We start from a table of 11 point defects in crystals that contain aluminium. The columns give the defect formation energy and density of states near the Fermi level, which were obtained from PBEsol calculations run in Quantum ESPRESSO 7.5.

```
crystal      crystal structure                                                                        defect  defect formation energy (eV)  DOS within 0.4 eV of the Fermi level (states/eV per atom)
Al6CoRu3                  P3m1                                    Al vacancy (site 2 of 6), cell of 29 atoms                          3.47                                                       0.66
Al4Ga2PN5                 P3m1                                    Al vacancy (site 3 of 4), cell of 35 atoms                          6.70                                                       0.17
Al3Ni2Cu                  Cmmm                                           Ni-on-Cu antisite, cell of 24 atoms                         −0.84                                                       0.33
AlTc2                   I4/mmm                                                  Tc vacancy, cell of 26 atoms                          2.58                                                       0.57
Ti3Al3Si2C4               P3m1                                    Al vacancy (site 2 of 3), cell of 47 atoms                          4.12                                                       0.27
AlIn3Sb3As                 R3m                             As-on-In antisite (site 1 of 3), cell of 32 atoms                          0.14                                                       0.49
Al2Ga2PN3                 P3m1                               P-on-N antisite (site 2 of 3), cell of 32 atoms                          2.48                                                       0.06
Al2Au                   I4/mcm                                           Al-on-Au antisite, cell of 24 atoms                          1.00                                                       0.31
AlRu                    P4/mmm  Ru-on-Al antisite, −2.4% biaxial strain in the (001) plane, cell of 32 atoms                          3.63                                                       0.79
AlInSbN                   P3m1                                                  In vacancy, cell of 35 atoms                          0.86                                                       0.20
ScAlInAs3                 P3m1                                             As interstitial, cell of 25 atoms                          1.35                                                       0.25
```

If we sort the crystals by defect formation energy, the density of states near the Fermi level values come out in no recognisable order. The mean density of states near the Fermi level is 0.14 states/eV per atom for the 3 crystals that contain nitrogen and 0.46 states/eV per atom for those that do not.